The density and mean nearest-neighbour distance of 17 crystals of space group Ima2 follow. They were calculated with UPET, using PET-OMat-S. The mean atomic mass is taken directly from the formula.

| crystal | mean atomic mass (u) | density (g/cm³) | mean nearest-neighbour distance (Å) |
|---|---|---|---|
| Ba2ZnBiSb | 134.2 | 5.87 | 3.07 |
| HfWSi | 130.1 | 13.16 | 2.61 |
| Ba2ZnBiAs | 124.8 | 5.87 | 2.98 |
| Ba2ZnBiP | 116.0 | 5.65 | 2.93 |
| In2TeS | 97.3 | 5.27 | 2.83 |
| SiGe5Sn2 | 78.6 | 4.93 | 2.53 |
| Ga2TeS | 74.8 | 4.63 | 2.61 |
| ZnCd3SeS3 | 72.2 | 4.72 | 2.47 |
| TiPbN2 | 70.8 | 7.22 | 2.05 |
| InBAsP | 57.9 | 4.96 | 2.21 |
| CoNiB | 42.8 | 8.19 | 2.12 |
| FeNiB | 41.8 | 7.78 | 2.14 |
| NbSiC2 | 36.3 | 4.81 | 1.96 |
| MgGeN2 | 31.2 | 3.76 | 1.89 |
| Al2PN | 24.7 | 2.70 | 2.05 |
| Al2CO | 20.5 | 2.93 | 1.92 |
| SiO2 | 20.0 | 1.80 | 1.62 |

Ba2ZnBiSb has the largest mean nearest-neighbour distance in the table, 3.07 Å. SiO2 has the smallest mean nearest-neighbour distance, 1.62 Å. In most cases a higher mean atomic mass goes with a larger mean nearest-neighbour distance. This is a tendency, not a law. Compare TiPbN2 and FeNiB. The mean atomic mass of TiPbN2 is higher: 70.8 u against 41.8 u. But its mean nearest-neighbour distance is smaller: 2.05 Å against 2.14 Å.